SIESTA 5.4.2 calculations with vdW-DF give the effective electron mass and band gap of the 6 crystals of three elements listed here. Before these calculations, each structure was relaxed with PBEsol. The column of mean atomic mass follows directly from each formula.

```
crystal,structure,mean atomic mass (u),electron mass (mₑ),band gap (eV)
ZnNi3O4,R-3m,38.2,1.30,1.1
Mg2FeH6,Fm-3m,12.3,0.91,2.0
Mg3CdF8,Cmmm,28.1,0.58,5.3
Li4IBr3,Pm-3m,49.3,0.36,5.3
HfSnS4,Imma,70.9,0.27,0.4
Zn4Ga2O7,P6_3/mmc,39.5,0.21,1.4
```

Among these crystals, ZnNi3O4 shows the largest effective electron mass and Zn4Ga2O7 the smallest, with 1.30 mₑ and 0.21 mₑ. Where the effective electron mass is larger, the mean atomic mass is usually lower. Counter to this, the mean atomic mass of ZnNi3O4 (38.2 u) is higher than that of Mg2FeH6 (12.3 u), although ZnNi3O4 has the larger effective electron mass (1.30 mₑ against 0.91 mₑ).